Band gaps of crystals of three elements

Calculated values (HSE06@PBE, GPAW 26.7.0) of the band gaps are listed for 15 crystals of three elements. The crystal structures were relaxed beforehand with PBE. The mean atomic mass is not a calculated result. It follows from the formula.

| crystal | band gap (eV) | mean atomic mass (u) |
|---|---|---|
| Rb2SnI6 (Fm-3m) | 0.81 | 116.8 |
| SnPb2S3 (P2_1/m) | 0.55 | 104.9 |
| Tl3SbCl6 (Fm-3m) | 1.96 | 94.8 |
| In3ICl2 (P-6m2) | 1.65 | 90.4 |
| Ag3Br2Cl (P-3m1) | 2.03 | 86.5 |
| CsAlBr4 (Pnma) | 5.41 | 79.9 |
| K6CdTe4 (P6_3mc) | 2.31 | 77.9 |
| MoPb2O5 (C2/m) | 4.19 | 73.8 |
| Al4BiAs3 (P-4m2) | 1.17 | 67.7 |
| Sr2ZnS3 (Pnma) | 3.49 | 56.1 |
| Nb2PbO6 (R3) | 4.55 | 54.3 |
| SrMgS2 (R-3m) | 3.71 | 44.0 |
| Ag2Si2O5 (P2) | 2.74 | 39.1 |
| RbClO3 (R3m) | 6.99 | 33.8 |
| Ca2MgF6 (P-3m1) | 8.48 | 24.3 |

- Band gap and mean atomic mass mostly run opposite: a larger band gap usually means a lower mean atomic mass.
- CsAlBr4 and Ag2Si2O5 go against this. CsAlBr4 has the larger band gap (5.41 eV against 2.74 eV), yet its mean atomic mass is higher: 79.9 u against 39.1 u.
- Of all entries, Ca2MgF6 has the largest band gap and SnPb2S3 the smallest: 8.48 eV and 0.55 eV.